**Mean nearest-neighbour distance and density of states near the Fermi level of crystals that contain tin**

Unnamed-code calculations with PBE provided the mean nearest-neighbour distance and density of states near the Fermi level of the 10 crystals that contain tin in the table.

| crystal | structure | mean nearest-neighbour distance (Å) | DOS within 0.2 eV of the Fermi level (states/eV per atom) |
|---|---|---|---|
| Si2GeSnC2 | Imm2 | 2.0323 | 0.278 |
| Si3SnPbC3 | P3m1 | 2.0408 | 0.214 |
| SrFe2SnO6 | P4/mmm | 2.0788 | 0.306 |
| NbSn2O6 | P-3m1 | 2.1612 | 0.332 |
| TaVSnC | Pmm2 | 2.1856 | 0.570 |
| Mn5FeSn2 | Amm2 | 2.5192 | 0.842 |
| Si3GeSn2 | F222 | 2.6565 | 0.425 |
| Mn2HgSn | Pmmm | 2.8791 | 0.797 |
| La2Sn | P6_3/mmc | 3.3410 | 1.753 |
| SnPb | R-3m | 3.4733 | 0.541 |

Crystals with a higher density of states near the Fermi level generally have a larger mean nearest-neighbour distance as well. Mn5FeSn2 departs from this tendency: its density of states near the Fermi level is higher than that of SnPb (0.842 states/eV per atom against 0.541 states/eV per atom), yet its mean nearest-neighbour distance is smaller (2.5192 Å against 3.4733 Å). The density of states near the Fermi level ranges from 0.214 states/eV per atom for Si3SnPbC3 to 1.753 states/eV per atom for La2Sn.